## Crystals of space group Pmmm: degree of spin polarisation near the Fermi level and maximum atomic spin moment

Below are 14 crystals of space group Pmmm. Their degree of spin polarisation near the Fermi level and maximum atomic spin moment were calculated using r2SCAN as implemented in VASP. All structures were relaxed with PBEsol before these calculations. Unlike the other columns, the mean atomic mass comes straight from the formula rather than from the calculations.

```json
[
  {"crystal": "MnCoNi5Cu", "degree of spin polarisation (%)": 54, "max. spin moment of an atom (μB)": 3.470, "mean atomic mass (u)": 58.9},
  {"crystal": "MnFeNi2", "degree of spin polarisation (%)": 50, "max. spin moment of an atom (μB)": 3.467, "mean atomic mass (u)": 57.0},
  {"crystal": "Fe2Ni3Pt3", "degree of spin polarisation (%)": 56, "max. spin moment of an atom (μB)": 3.352, "mean atomic mass (u)": 109.1},
  {"crystal": "FeCoPt2", "degree of spin polarisation (%)": 55, "max. spin moment of an atom (μB)": 3.255, "mean atomic mass (u)": 126.2},
  {"crystal": "Fe2CoPd", "degree of spin polarisation (%)": 69, "max. spin moment of an atom (μB)": 3.046, "mean atomic mass (u)": 69.3},
  {"crystal": "Fe2CoPt", "degree of spin polarisation (%)": 68, "max. spin moment of an atom (μB)": 3.003, "mean atomic mass (u)": 91.4},
  {"crystal": "Fe2CoNi", "degree of spin polarisation (%)": 67, "max. spin moment of an atom (μB)": 2.805, "mean atomic mass (u)": 57.3},
  {"crystal": "FeCo3", "degree of spin polarisation (%)": 58, "max. spin moment of an atom (μB)": 2.762, "mean atomic mass (u)": 58.2},
  {"crystal": "ErTiC4", "degree of spin polarisation (%)": 45, "max. spin moment of an atom (μB)": 2.667, "mean atomic mass (u)": 43.9},
  {"crystal": "CoNiPd2", "degree of spin polarisation (%)": 73, "max. spin moment of an atom (μB)": 2.153, "mean atomic mass (u)": 82.6},
  {"crystal": "CoCu2Pt", "degree of spin polarisation (%)": 60, "max. spin moment of an atom (μB)": 2.064, "mean atomic mass (u)": 95.3},
  {"crystal": "TaCoNiRu", "degree of spin polarisation (%)": 38, "max. spin moment of an atom (μB)": 1.266, "mean atomic mass (u)": 99.9},
  {"crystal": "TaAlCoRu", "degree of spin polarisation (%)": 89, "max. spin moment of an atom (μB)": 1.173, "mean atomic mass (u)": 92.0},
  {"crystal": "Al4CoNi2Ru", "degree of spin polarisation (%)": 16, "max. spin moment of an atom (μB)": 0.611, "mean atomic mass (u)": 48.2}
]
```

The maximum atomic spin moment ranges from 0.611 μB for Al4CoNi2Ru to 3.470 μB for MnCoNi5Cu. Across these crystals, the maximum atomic spin moment shows no clear trend with the mean atomic mass. In Fe2CoNi 2.805 μB, Fe2CoPd 3.046 μB, Fe2CoPt 3.003 μB, where one element moves down its group, the maximum atomic spin moment shows no steady trend. The 3 crystals that contain ruthenium have a mean maximum atomic spin moment of 1.017 μB, against 2.913 μB for the rest. Fe2CoPt and TaAlCoRu are close in mean atomic mass, 91.4 u against 92.0 u, but not in maximum atomic spin moment, 3.003 μB against 1.173 μB.